Results on formation energy, volume per atom and density for crystals that contain hafnium

Calculations with RPBE in SIESTA have now been completed for 16 crystals that contain hafnium, and the table presents the resulting formation energy, volume per atom and density. Unlike the other columns, the mean atomic mass was not calculated but derived from the formula.

```
crystal               mean atomic mass (u)  formation energy (eV/atom)  volume per atom (Å³)  density (g/cm³)
Ba2HfTiO6 (Fm-3m)                     59.7                     −3.1843                14.237             6.96
Hf2Ag (I4/mmm)                       155.0                     −0.1086                21.346            12.05
HfTi4N5 (Immm)                        44.0                     −1.7410                10.327             7.08
HfTaSi4 (F222)                        78.6                     −0.4494                15.569             8.39
LiYZrHfO6 (I-4)                       46.2                     −3.0537                13.283             5.77
Hf2Pd (I4/mmm)                       154.5                     −0.5067                20.050            12.79
HfW2 (cubic Laves)                   182.1                     −0.1658                18.785            16.09
Hf2Co (antifluorite)                 138.6                     −0.0336                20.094            11.46
ZrHfO4 (Pmc2_1)                       55.6                     −3.2797                21.587             4.28
Zr2HfTiN4 (P4/mmm)                    58.1                     −1.7298                11.734             8.22
HfTi3O8 (Immm)                        37.5                     −3.0289                11.413             5.46
KLaHf2O6 (Amm2)                       63.1                     −3.1915                14.494             7.23
Hf2Ta3C5 (R-3m)                       96.0                     −0.8179                11.859            13.44
HfSi2SnO8 (Pmmm)                      40.1                     −2.0497                10.863             6.13
HfP (P6_3/mmc)                       104.7                     −1.2907                18.361             9.47
HfCu (CsCl type)                     121.0                     −0.0656                17.359            11.58
```

On the whole, mean atomic mass and volume per atom move in the same direction across the table, although individual crystals depart from this. The comparison of HfCu with ZrHfO4 runs against this tendency. Although the mean atomic mass of HfCu is higher, at 121.0 u compared with 55.6 u, its volume per atom of 17.359 Å³ is smaller than the 21.587 Å³ of ZrHfO4.

The volume per atom ranges from 10.327 Å³ for HfTi4N5 to 21.587 Å³ for ZrHfO4. For the 4 entries that contain titanium, the mean volume per atom amounts to 11.928 Å³, as against 16.971 Å³ for the remainder.